# Change in volume per atom and maximum atomic spin moment of point defects in crystals that contain oxygen

The table below lists the change in volume per atom and maximum atomic spin moment of 9 point defects in crystals that contain oxygen, calculated with r2SCAN in GPAW.

```
crystal    crystal structure   defect  change in volume (%)  max. spin moment of an atom (μB)
Sc2Ti2O7                C2/m   25% Mg                 -0.53                             0.108
ZnO              zinc blende  6.25% N                 -0.08                             0.158
SrCu2O2             I4_1/amd    25% N                  1.16                             0.172
SiO2                  rutile  6.25% H                  2.02                             0.225
SiGeN2O                 P2_1   25% As                  4.40                             0.325
BaAlBO3F2              P-62c   25% La                 -1.45                             0.427
Ba2HfRuO6              Fm-3m  16.7% N                  1.69                             1.662
Sr2ZrRuO6               I4/m  16.7% N                  1.09                             1.789
NbCrO4                 I-4m2    25% N                  0.56                             2.076
```

The change in volume per atom and the maximum atomic spin moment show no clear relation in this table. No crystal here exceeds SiGeN2O with 25% As in change in volume per atom, and none falls below BaAlBO3F2 with 25% La, whose value of -1.45 % compares with 4.40 % for SiGeN2O with 25% As.